I ran MACE-MPA-0 calculations in MACE for 17 point defects in crystals that contain tin, and the table gives their change in volume per atom and distance to the site's neighbours.

| crystal | crystal structure | defect | change in volume (%) | mean distance to neighbours (Å) |
|---|---|---|---|---|
| ZrTiSn2 | Pmn2_1 | In-doped, cell of 32 atoms | 0.0 | 3.026 |
| InAu2SnBi2 | R3m | 25% As | -4.0 | 2.866 |
| Ti5Sn3 | P6_3/mcm | Ge-doped, cell of 32 atoms | -1.4 | 2.821 |
| Si2Ge3Sn5 | R3m | In-doped, cell of 30 atoms | -0.1 | 2.781 |
| Mn3Co3Sn2 | Amm2 | 8.33% Ti | 0.9 | 2.756 |
| SnP | P-3m1 | Bi-doped, cell of 36 atoms | 0.9 | 2.748 |
| NaSnP | P6_3mc | Bi-doped, cell of 24 atoms | 1.3 | 2.711 |
| Si3Sn2 | C2/m | 25% In | 0.4 | 2.672 |
| TiCo2Sn | Heusler | 6.25% Ni | 0.3 | 2.630 |
| SiGe2Sn | P3m1 | V-doped, +2% biaxial strain in the (0001) plane, cell of 36 atoms | -0.2 | 2.464 |
| SiSn | Cm | N-doped, cell of 32 atoms | -4.6 | 2.226 |
| MgCdSn2O6 | R3 | 12.5% In | 0.5 | 2.207 |
| Cu2ZnSnSe4 | I-42m | B-doped, cell of 32 atoms | -4.5 | 2.151 |
| Mg2SiSnN4 | I-4 | In-doped, cell of 32 atoms | 3.9 | 2.143 |
| SnSiO4 | Cmmm | 25% N | 1.7 | 2.046 |
| Si4SnC5 | Cm | Al-doped, cell of 50 atoms | -1.2 | 2.035 |
| ZnSnO3 | R3c | V-doped, cell of 40 atoms | -1.4 | 2.003 |

The largest change in volume per atom in the table belongs to In-doped Mg2SiSnN4 (3.9 %), the smallest to N-doped SiSn (-4.6 %). Knowing the change in volume per atom of a crystal in this set says little about its distance to the site's neighbours.